Using PET-OMAD-S in UPET 0.3.1, the longitudinal speed of sound and volume per atom were calculated for 19 crystals of space group P4/mmm that contain titanium, and these values make up the table below. The mean atomic mass in the table is not a result of the calculations, since it follows directly from the chemical formula.

```
crystal      longitudinal speed of sound (km/s)  mean atomic mass (u)  volume per atom (Å³)
Ti2BeRu                                     6.2                    51                  13.5
TiGa2Ag                                     4.6                    74                  15.6
TiAl6W                                      6.2                    49                  15.1
TiNbAl2Ru4                                  6.4                    75                  14.0
Ti2TaBi                                     3.9                   121                  18.6
ZrTiN2                                      8.3                    42                  10.7
LuTiN2                                      6.8                    63                  10.9
TiRu6Mo                                     6.2                    94                  13.8
TiRu5W4                                     5.4                   129                  14.4
TiGa                                        5.5                    59                  15.1
TiTa3C4                                     6.5                    80                  10.7
Ti2FeRe                                     5.5                    84                  13.7
HfTi                                        3.6                   113                  19.1
Ba2TiMoO6                                   6.8                    51                  12.8
LuTiH4                                      4.9                    38                   8.4
TiMoC2                                      8.3                    42                  10.0
Ti2AlRu                                     5.9                    56                  14.9
TiAl2Ag                                     5.6                    52                  15.8
Ti2Al2RhRu3                                 6.3                    69                  13.7
```

If the table is split into the 3 crystals that contain molybdenum and the others, the mean longitudinal speed of sound is 7.1 km/s for the first group and 5.7 km/s for the second. The volume per atom and the longitudinal speed of sound appear to be inversely linked, since a larger volume per atom generally comes with a lower longitudinal speed of sound in this set. One exception can be seen when comparing TiNbAl2Ru4 with LuTiH4. Although TiNbAl2Ru4 has the larger volume per atom (14.0 Å³ against 8.4 Å³), its longitudinal speed of sound of 6.4 km/s is higher than that of LuTiH4, which is 4.9 km/s.